# Point defects in crystals that contain aluminium and their substitution energy and maximum gap near the Fermi level

Below, 8 point defects in crystals that contain aluminium are compared by their substitution energy and maximum gap near the Fermi level. Every entry is a calculated result, obtained with PBEsol in VASP 6.6.1.

| crystal | crystal structure | defect | substitution energy (eV) | max. gap near the Fermi level (eV) |
|---|---|---|---|---|
| Ga3AlN4 | P-43m | Mg-doped, cell of 32 atoms | 3.0 | 2.21 |
| AlInAsP | Pmm2 | Sn-doped, cell of 32 atoms | 1.7 | 0.76 |
| AlIn3As2P2 | Cmm2 | Sn-doped, cell of 32 atoms | 1.7 | 0.24 |
| AlGa2SbP2 | Imm2 | Ge-doped, −2.25% biaxial strain in the (001) plane, cell of 30 atoms | 1.3 | 0.48 |
| Al2AsP | Cm | Zn-doped, −3.6% biaxial strain in the (11-20) plane, cell of 36 atoms | 1.3 | 0.64 |
| Al5Ga2As7 | C2 | Zn-doped, cell of 28 atoms | 0.9 | 1.29 |
| AlGa2P3 | P6_3mc | Se-doped, cell of 36 atoms | 0.6 | 1.20 |
| Al3CuAs2Se2 | P-4m2 | S-doped, cell of 32 atoms | 0.2 | 0.70 |

The substitution energy ranges from 0.2 eV for S-doped Al3CuAs2Se2 to 3.0 eV for Mg-doped Ga3AlN4. Knowing the maximum gap near the Fermi level of a crystal in this table says little about its substitution energy. The defects are neutral. Their energies refer to atoms exchanged with the pure elements.